Calculated ionisation energy, electron affinity and layer spacing for sheets that contain bismuth

We calculate the ionisation energy, electron affinity and layer spacing of 7 sheets that contain bismuth with PBE+D3, running CP2K, and collect the results in this table.

| crystal | form | ionisation energy (eV) | electron affinity (eV) | layer spacing (Å) |
|---|---|---|---|---|
| BiSbTe3 | 2 layers | 4.2 | 3.80 | 10.25 |
| Bi2S2O | 2 layers | 5.2 | 4.48 | 14.04 |
| BiSbTe2Se | parallel, Te over Te | 5.1 | 4.55 | 11.08 |
| Bi2Te3 | 2 layers | 5.1 | 4.60 | 10.25 |
| InBiSe3 | 2 layers | 5.7 | 5.11 | 9.47 |
| Bi2Se2S | 2 layers | 5.9 | 5.32 | 9.50 |
| Bi2S3 | 2 layers | 6.3 | 5.64 | 9.16 |

The table's largest layer spacing belongs to Bi2S2O (14.04 Å), its smallest to Bi2S3 (9.16 Å). The data show a tendency for the layer spacing to fall as the electron affinity rises, so crystals with a larger electron affinity mostly show a smaller layer spacing. BiSbTe2Se breaks the pattern relative to BiSbTe3. Its electron affinity is larger (4.55 eV against 3.80 eV), while its layer spacing is larger (11.08 Å against 10.25 Å). Bi2S2O and BiSbTe2Se match closely in electron affinity (4.48 eV against 4.55 eV) and still differ clearly in layer spacing (14.04 Å against 11.08 Å).